### Computed substitution energy and change in volume per atom: aluminium-doped crystals

For this exercise we took 9 aluminium-doped crystals and calculated their substitution energy and change in volume per atom with MACE-MPA-0, using MACE 0.3.16. The results are in the table.

| crystal | crystal structure | defect | substitution energy (eV) | change in volume (%) |
|---|---|---|---|---|
| Zn2SiSnO6 | P2_1/c | Al-doped, cell of 40 atoms | -0.203 | 1.1 |
| Zr3TiSi4 | Pm | Al-doped, cell of 32 atoms | 0.902 | 0.6 |
| Ni | fcc | Al-doped, cell of 27 atoms | -1.473 | 0.5 |
| Li2GaAu | F-43m | Al-doped, cell of 32 atoms | 0.054 | -0.1 |
| SiCO4 | C222_1 | Al-doped, cell of 24 atoms | 0.935 | -0.5 |
| ZnCdSeS | P3m1 | Al-doped, cell of 36 atoms | -0.048 | -0.6 |
| GeSn2Te4 | P-1 | Al-doped, cell of 35 atoms | -0.305 | -0.9 |
| CdO | rock salt | Al-doped, cell of 32 atoms | -3.528 | -1.9 |
| Cs4Au7Sn2 | R-3m | Al-doped, cell of 26 atoms | 0.040 | -2.3 |

Looking down the change in volume per atom column, we found the largest value for Al-doped Zn2SiSnO6 (1.1 %) and the smallest for Al-doped Cs4Au7Sn2 (-2.3 %). Sorting the crystals by change in volume per atom did not put the substitution energy in any clear order.

Each defect was neutral, and each defect energy was taken relative to the pure elements with which atoms were exchanged.